# Point defects in crystals that contain fluorine: outward shift of the neighbours, defect formation energy, maximum atomic spin moment and gap between filled and empty levels

We now look at 6 point defects in crystals that contain fluorine. Their outward shift of the neighbours, defect formation energy, maximum atomic spin moment and gap between filled and empty levels, as given below, come from PBEsol calculations carried out in VASP 6.6.1.

| crystal | crystal structure | defect | mean outward shift of neighbours (Å) | defect formation energy (eV) | max. spin moment of an atom (μB) | gap between filled and empty levels (eV) |
|---|---|---|---|---|---|---|
| K2NaAlF6 | Fm-3m | F vacancy, cell of 39 atoms | 0.00 | 6.67 | 0.08 | 0.971 |
| Mg3CdF8 | P2/m | Mg vacancy (site 2 of 2), cell of 23 atoms | 0.21 | 12.94 | 0.24 | 0.000 |
| NaBiF6 | Fm-3m | Bi vacancy, cell of 31 atoms | −0.41 | 16.58 | 0.75 | 0.024 |
| SrCaF4 | R-3m | F vacancy (10-fold site), cell of 23 atoms | 0.00 | 6.55 | 0.04 | 0.452 |
| Li2MnF6 | P4_2/mnm | Li vacancy, cell of 35 atoms | 0.06 | 6.11 | 2.62 | 0.000 |
| NiF2 | rutile | Ni vacancy, cell of 23 atoms | 0.12 | −2.37 | 1.62 | 0.000 |

Crystals with a larger gap between filled and empty levels mostly have a smaller maximum atomic spin moment, although this is a tendency rather than a strict rule. An exception appears with the F vacancy in K2NaAlF6 and the F vacancy in SrCaF4. The maximum atomic spin moment of the F vacancy in K2NaAlF6 is larger (0.08 μB, against 0.04 μB for the F vacancy in SrCaF4), even though the F vacancy in K2NaAlF6 has the larger gap between filled and empty levels (0.971 eV, against 0.452 eV). Here the defects carry no charge, and any atom added or removed is exchanged with its pure element.